**Results: mean nearest-neighbour distance and density of crystals of three elements**

For 11 crystals of three elements, we calculated the mean nearest-neighbour distance and density with PET-OMAD-S in UPET 0.3.1, and the results are collected below.

\begin{tabular}{lrrr}
\hline
crystal & structure & mean nearest-neighbour distance (Å) & density (g/cm³) \\
\hline
MoSi4C5 & P3m1 & 1.90 & 4.13 \\
Ti3SnC2 & P6\_3/mmc & 2.24 & 6.10 \\
LiAl2Ni & Heusler & 2.53 & 3.99 \\
Ga2InN3 & Imm2 & 1.98 & 6.49 \\
Ga4P3N & P-4m2 & 2.23 & 4.56 \\
YAuGe & P6\_3mc & 2.73 & 9.80 \\
BeGeSb2 & P3m1 & 2.49 & 5.41 \\
Na2MoO4 & spinel & 1.95 & 3.62 \\
Ga2InN3 & I4/mmm & 2.09 & 7.72 \\
K4Br3F & Pm-3m & 3.18 & 2.68 \\
TiTaRe2 & Pmmm & 2.68 & 16.29 \\
\hline
\end{tabular}

The table shows no clear relationship between the density and the mean nearest-neighbour distance. The density ranges from 2.68 g/cm³ for K4Br3F up to 16.29 g/cm³ for TiTaRe2.